## Results for crystals of space group P6_3/mmc that contain sulfur: maximum zone-centre phonon frequency without LO shift, lattice parameter c, mean nearest-neighbour distance and minimum direct gap

We start with 6 crystals of space group P6_3/mmc that contain sulfur. Their maximum zone-centre phonon frequency without LO shift, lattice parameter c, mean nearest-neighbour distance and minimum direct gap were calculated with r2SCAN+D4 in the unnamed plane-wave code, and the table shows the results.

```
crystal  max. phonon at Γ, no LO shift (cm⁻¹)   c (Å)  mean nearest-neighbour distance (Å)  minimum direct gap (eV)
GaS                                       366  15.588                                2.326                    2.274
CuInS2                                    449  13.995                                2.240                    1.304
AlAgS2                                    501  14.545                                2.364                    2.244
AlCuS2                                    510  13.637                                2.195                    1.949
AlAuS2                                    512  14.267                                2.321                    2.202
LiAlS2                                    682  14.143                                2.286                    2.841
```

As a rule, though not without exceptions, the crystals whose lattice parameter c is larger also have a larger mean nearest-neighbour distance. One exception is worth pointing out: GaS has a larger lattice parameter c than AlAgS2 (15.588 Å against 14.545 Å), but its mean nearest-neighbour distance is smaller, 2.326 Å compared with 2.364 Å. The series AlCuS2 13.637 Å, AlAgS2 14.545 Å, AlAuS2 14.267 Å shows no steady group trend: as the element that changes moves down its group, the lattice parameter c goes up at some steps and down at others. Of all the crystals in the table, GaS has the largest lattice parameter c, at 15.588 Å, and AlCuS2 the smallest lattice parameter c, at 13.637 Å.